We calculated bulk modulus and Poisson's ratio for 12 crystals of space group C222 with PET-OMAD-S in UPET, and the results are collected in the table below.

```
crystal      bulk modulus (GPa)  Poisson's ratio
PdPtSn8                   65.17           0.3540
TiTaSiC3                 192.73           0.3437
Mg3Cu2Ag3                 81.86           0.3402
AlGa2In2N5               160.99           0.2994
AlGa2In3P6                71.58           0.2930
W2MoSn6                  141.79           0.2915
AlGa2In3As6               58.59           0.2872
WMo2Sn6                  137.55           0.2849
AlGa2In3Sb6               43.47           0.2733
YNb2V4Sn6                123.26           0.2403
Ta2NbGe6                 154.70           0.2224
TiV2Si6                  161.37           0.1989
```

Knowing the bulk modulus of a crystal here tells you little about its Poisson's ratio. Of all the crystals listed, PdPtSn8 has the highest Poisson's ratio (0.3540) and TiV2Si6 the lowest (0.1989). Moving down the group along AlGa2In3P6 0.2930, AlGa2In3As6 0.2872, AlGa2In3Sb6 0.2733, each step gives a smaller value for the Poisson's ratio.